**Calculated surface energy and work function of films with (10-10) faces**

A table of 8 films with (10-10) faces is given below, with the surface energy and work function of each. These quantities were computed with PBEsol, and the unnamed code was used for the calculations.

| crystal | crystal structure | film | surface energy (J/m²) | work function (eV) |
|---|---|---|---|---|
| K2RhF6(10-10) | P-3m1 | 9.9 Å | 0.203 | 5.3 |
| BaMo3Se3(10-10) | P6_3/m | 7.7 Å | 0.365 | 2.6 |
| LuS(10-10) | NiAs type | 9.4 Å | 1.009 | 3.7 |
| Pd(10-10) | hcp | 14.1 Å | 1.727 | 5.3 |
| MgCo2(10-10) | P6_3/mmc | 12.3 Å | 1.775 | 3.8 |
| Zr3C2N(10-10) | P6_322 | 4.9 Å | 2.970 | 3.2 |
| CrFe2(10-10) | P-3m1 | 6.9 Å | 3.374 | 4.6 |
| TaVC2(10-10) | R-3m | 5.3 Å | 3.643 | 4.3 |

A clear link between work function and surface energy is not apparent in this set of crystals.